## Results for crystals of two elements: formation energy and mean nearest-neighbour distance

The formation energy and mean nearest-neighbour distance of 11 crystals of two elements follow, all computed in the unnamed plane-wave code with PBEsol.

```
crystal   structure  formation energy (eV/atom)  mean nearest-neighbour distance (Å)
CO2        P4_12_12                     −0.9647                                1.370
Li2F      CdI2 type                     −1.8696                                2.020
RuAs2          Pnnm                     −0.4209                                2.434
PdGe      NiAs type                     −0.3976                                2.553
Ag3Pd      P6_3/mmc                     −0.0421                                2.813
Au4Pt          Immm                      0.0238                                2.832
TeSe           Imma                      0.0736                                2.875
Au5Sn            C2                     −0.0628                                2.889
In3Ni    Cu3Au type                      0.2025                                3.024
LaCe7         Fm-3m                      0.0433                                3.270
Th3Sc    Cu3Au type                      0.0497                                3.450
```

The largest mean nearest-neighbour distance belongs to Th3Sc (3.450 Å), the smallest to CO2 (1.370 Å). As a rule, where the formation energy is higher, the mean nearest-neighbour distance is larger too. Not every pair follows the rule. The formation energy of Au4Pt is higher than that of Au5Sn, 0.0238 eV/atom against −0.0628 eV/atom, yet its mean nearest-neighbour distance, 2.832 Å, is smaller than that of Au5Sn, 2.889 Å.